Worked example: volume per atom, lattice parameter c and lattice parameter b of crystals of space group P2/m that contain bromine

Here the volume per atom, lattice parameter c and lattice parameter b of 10 crystals of space group P2/m that contain bromine are shown. Each value was calculated in GPAW 26.7.0, with PBE+D3(BJ) as the method.

| crystal | volume per atom (Å³) | c (Å) | b (Å) |
|---|---|---|---|
| ZrTiAs2Br2 | 22.71 | 6.33 | 3.5218 |
| ZrHfAs2Br2 | 23.77 | 6.48 | 3.5357 |
| NbInP2Br2 | 24.31 | 6.89 | 3.5164 |
| GaCuBr4 | 24.77 | 6.49 | 3.7523 |
| MgZnBr4 | 25.72 | 6.54 | 3.7764 |
| ScAgBr4 | 28.19 | 7.02 | 3.8909 |
| InCuI2Br2 | 29.79 | 6.77 | 4.1087 |
| LiInI2Br2 | 30.78 | 6.86 | 4.0864 |
| CuBiI2Br2 | 31.90 | 7.26 | 4.0679 |
| InAgI2Br2 | 32.14 | 7.05 | 4.1941 |

It can be seen that lattice parameter c and volume per atom mostly rise together: the crystals with a larger lattice parameter c usually have a larger volume per atom. An exception to this tendency is formed by NbInP2Br2 and MgZnBr4. The lattice parameter c of NbInP2Br2 is larger (6.89 Å against 6.54 Å), yet its volume per atom (24.31 Å³) is smaller than that of MgZnBr4 (25.72 Å³). A second case of this kind is given by ScAgBr4 and LiInI2Br2. The lattice parameter c is 7.02 Å for ScAgBr4 and 6.86 Å for LiInI2Br2, so it is larger for ScAgBr4. The volume per atom, however, is 28.19 Å³ for ScAgBr4 and 30.78 Å³ for LiInI2Br2, which means that it is smaller for ScAgBr4. A mean lattice parameter c of 6.98 Å is found for the 4 crystals that contain iodine, and one of 6.62 Å for all the others. The lattice parameter c of NbInP2Br2 (6.89 Å) is close to that of LiInI2Br2 (6.86 Å). Their volume per atom, however, differs clearly, with 24.31 Å³ for NbInP2Br2 against 30.78 Å³ for LiInI2Br2.